Below are the mean nearest-neighbour distance and density for 11 crystals that contain titanium. All values come from PET-OMAD-S calculations that I ran in UPET 0.3.1.

| crystal | mean nearest-neighbour distance (Å) | density (g/cm³) |
|---|---|---|
| Ti2Pd3 (Cmcm) | 2.618 | 9.174 |
| Zr2HfTiN4 (Cmmm) | 2.223 | 8.672 |
| Ti2ZnSn (Pmmm) | 2.779 | 6.957 |
| HfTi2SiC4 (P3m1) | 1.979 | 5.652 |
| BaSrTi2O6 (Amm2) | 2.072 | 5.646 |
| BaSrTi2O6 (R3m) | 2.051 | 5.630 |
| HfTiSi2C4 (P3m1) | 1.951 | 5.566 |
| HfTi3O8 (C222) | 1.934 | 5.216 |
| TiO2 (rutile) | 1.942 | 4.285 |
| Ti2NClF2 (Pmmm) | 2.067 | 3.841 |
| MgTi2O5 (Cmcm) | 1.885 | 3.675 |

- The data show a positive link between density and mean nearest-neighbour distance, although some crystals may not follow it.
- I find that HfTiSi2C4 and Ti2NClF2 break the tendency. HfTiSi2C4 has the higher density (5.566 g/cm³ to 3.841 g/cm³), while its mean nearest-neighbour distance, 1.951 Å, is smaller than that of Ti2NClF2, 2.067 Å.
- Mean density: 4.890 g/cm³ for the 5 crystals that contain oxygen, 6.644 g/cm³ for the others.